Given: the net spin moment per atom, density and volume per atom of 11 crystals that contain copper, as calculated with WC in SIESTA 5.4.2.

```
crystal               net moment per atom (μB)  density (g/cm³)  volume per atom (Å³)
CoCu (C2)                                0.817              9.3                10.905
CoCu (R-3m)                              0.796              9.3                10.955
Cu2Ru (antifluorite)                     0.540              8.4                15.053
CoCuAgSn (F-43m)                         0.199              9.8                14.856
CoCuW6 (Pm-3)                            0.161             17.3                14.712
AlCu2Mo (F-43m)                          0.143              7.8                13.261
Al2Ni2CuAg5 (Pm)                         0.067              8.6                14.968
Al2Ni2Cu3Ag3 (Pm)                        0.043              8.3                13.686
TiAlNiCu (P4mm)                          0.031              6.3                12.899
AlNiCu3 (Cm)                             0.029              7.7                11.872
MnCu2SnS4 (I-42m)                        0.000              4.4                20.026
```

The net spin moment per atom ranges from 0.000 μB for MnCu2SnS4 to 0.817 μB for CoCu (C2). Crystals with a higher density mostly have a larger net spin moment per atom. CoCuW6 and CoCu (C2) go against it. Although the density of CoCuW6 (17.3 g/cm³) is higher than that of CoCu (C2) (9.3 g/cm³), its net spin moment per atom (0.161 μB) is smaller than the 0.817 μB of CoCu (C2).